## The band gaps of crystals that contain scandium

The table below lists the calculated band gaps of 18 crystals that contain scandium, obtained with PBE in CP2K 2026.2. All calculations start from structures that had already been relaxed with PBEsol. The mean atomic mass is included for reference. It follows from the formula and is not an outcome of the calculations.

| crystal | structure | band gap (eV) | mean atomic mass (u) |
|---|---|---|---|
| La2Sc2SiPb | I4mm | 0.000 | 100.5 |
| ScHfGa2Mo2 | Amm2 | 0.000 | 92.5 |
| ScHf2AuO6 | Pmm2 | 1.478 | 69.5 |
| ScInN2 | P4/mmm | 0.603 | 46.9 |
| ScFe2BiO6 | R3 | 1.076 | 46.2 |
| Sc2FeBiO6 | R3 | 1.115 | 45.1 |
| ScGe3B3 | R3m | 0.000 | 42.2 |
| YScGaN3 | Cmmm | 0.507 | 40.9 |
| Sc2NiSnO6 | P-6m2 | 0.000 | 36.3 |
| Sc2AlInN4 | C2 | 1.620 | 36.0 |
| ScGaN2 | P3m1 | 2.213 | 35.7 |
| YSc4N5 | R-3m | 0.000 | 33.9 |
| YSc4N5 | I4/m | 0.000 | 33.9 |
| Sc2GaN3 | I4/mmm | 0.432 | 33.6 |
| ScTi3N4 | Cmmm | 0.000 | 30.6 |
| Sc3AlN4 | R-3m | 0.222 | 27.2 |
| ScGaP2O8 | P-4 | 4.979 | 25.4 |
| ScAl3O6 | Pm | 3.365 | 22.2 |

The mean atomic mass does not follow the band gap in any clear way across this set. On average, the band gap comes to 2.002 eV for the 6 crystals that contain oxygen and to 0.466 eV for the others.